Distance to the site's neighbours and change in volume per atom for point defects in crystals that contain indium

Covered here: 15 point defects in crystals that contain indium, each with its distance to the site's neighbours and change in volume per atom as calculated by PBEsol in Quantum ESPRESSO.

```
crystal    crystal structure                                            defect  mean distance to neighbours (Å)  change in volume (%)
Ga5InN6                   R3                                            20% Zn                           1.9928                  0.46
ZnIn2Se4                 I-4  25% Cd, +0.75% biaxial strain in the (001) plane                           2.6222                 -1.55
In5SbAs4                 R3m                                            20% Mg                           2.6237                 -1.15
Ga3InN4                 P3m1                                          16.7% Ge                           1.9616                  1.60
Ga2In5N7                 R3m                                            20% Ge                           1.9982                 -2.79
GaInO3              P6_3/mmc                                          16.7% Ge                           1.9737                 -0.95
InAlN2                  P3m1                                           16.7% C                           2.1254                  1.31
ScIn5N6                   R3                         S-doped, cell of 24 atoms                           2.5320                  4.70
InRu               CsCl type                        Ti-doped, cell of 32 atoms                           2.7045                 -0.80
ScInO3              P6_3/mmc                        Cd-doped, cell of 30 atoms                           2.3031                  0.66
In3AsPN                 P3m1                                             25% O                           2.5257                  2.98
Sc3AlInN5               I4mm                                             10% C                           2.2809                  1.18
InN                 wurtzite   25% C, −1.5% biaxial strain in the (0001) plane                           2.1921                  2.07
AlGaIn3P5               Imm2                                            20% Se                           2.6520                  4.88
InP              zinc blende                        As-doped, cell of 32 atoms                           2.5306                  0.14
```

At 2.7045 Å, the distance to the site's neighbours of Ti-doped InRu is the largest listed. Ga3InN4 with 16.7% Ge sits at the other end with 1.9616 Å. Comparing distance to the site's neighbours with change in volume per atom across the entries reveals no clear pattern. Ga5InN6 with 20% Zn and Ga2In5N7 with 20% Ge have nearly the same distance to the site's neighbours (1.9928 Å and 1.9982 Å) but clearly different change in volume per atom: 0.46 % against -2.79 %.